## The surface energy and mean nearest-neighbour distance of films with (110) faces compared

Here we look at 13 films with (110) faces. Their surface energy and mean nearest-neighbour distance, given in the table, come from calculations with MACE-MPA-0+D3(BJ) carried out in MACE 0.3.16.

```
crystal,crystal structure,film,surface energy (J/m²),mean nearest-neighbour distance (Å)
Na2S(110),antifluorite,11.3 Å,0.6,2.7681
TaAs(110),I4_1md,7.3 Å,2.4,2.5317
TiNiSn(110),half-Heusler,10.4 Å,2.1,2.4961
SrCaPCl(110),P4/mmm,9.1 Å,0.5,2.8738
SnSiO4(110),C222_1,5.1 Å,0.4,1.7182
SrLi4N2(110),I4_1/amd,5.3 Å,1.4,1.9595
Y2Sc2InN5(110),I4mm,4.7 Å,1.2,2.1958
AlN(110),zinc blende,6.2 Å,2.6,1.8375
MgZnO2(110),P4/mmm,6.4 Å,1.1,2.1246
ZnS(110),zinc blende,5.8 Å,0.7,2.2929
ScAlN2(110),P4/mmm,4.3 Å,1.4,2.0355
HfO2(110),I4_1/amd,5.7 Å,1.7,1.9592
SiO2(110),rutile,12.0 Å,1.4,1.7423
```

The surface energy is highest for AlN(110), at 2.6 J/m², and lowest for SnSiO4(110), at 0.4 J/m². In this set of crystals, knowing the mean nearest-neighbour distance tells us little about the surface energy. The crystals SnSiO4(110) and SiO2(110) have nearly the same mean nearest-neighbour distance, 1.7182 Å and 1.7423 Å, yet their surface energy differs clearly: 0.4 J/m² against 1.4 J/m².